### Minimum direct gaps, computed for crystals that contain barium

This table covers 7 crystals that contain barium. Their minimum direct gaps were calculated with PBE+D3(BJ) using GPAW. The crystal structures had been relaxed with PBE before these calculations. The column of mean atomic masses is taken from the formulas and not from the calculations.

```
crystal             mean atomic mass (u)  minimum direct gap (eV)
BaI2 (Pnma)                          130                    3.521
Ba2SI2 (Ibam)                        112                    2.753
Cs2Ba2I3Cl3 (Pmmm)                   103                    3.781
BaCdSbF (P4/nmm)                      98                    0.375
Ba4MgZnAs4 (I222)                     94                    0.725
BaS (rock salt)                       85                    2.306
BaPbO3 (Imma)                         79                    0.251
```

The minimum direct gap ranges from 0.251 eV for BaPbO3 to 3.781 eV for Cs2Ba2I3Cl3. Crystals with a larger minimum direct gap tend to have a higher mean atomic mass as well.

BaS runs against this tendency: its minimum direct gap of 2.306 eV is larger than that of BaCdSbF (0.375 eV), yet its mean atomic mass, 85 u, is lower than the 98 u of BaCdSbF. Among the 3 crystals that contain iodine, the minimum direct gap averages 3.352 eV. The remaining crystals average 0.914 eV. As with all calculations of this kind, the results do not show whether each crystal can be made, and some exist only on paper.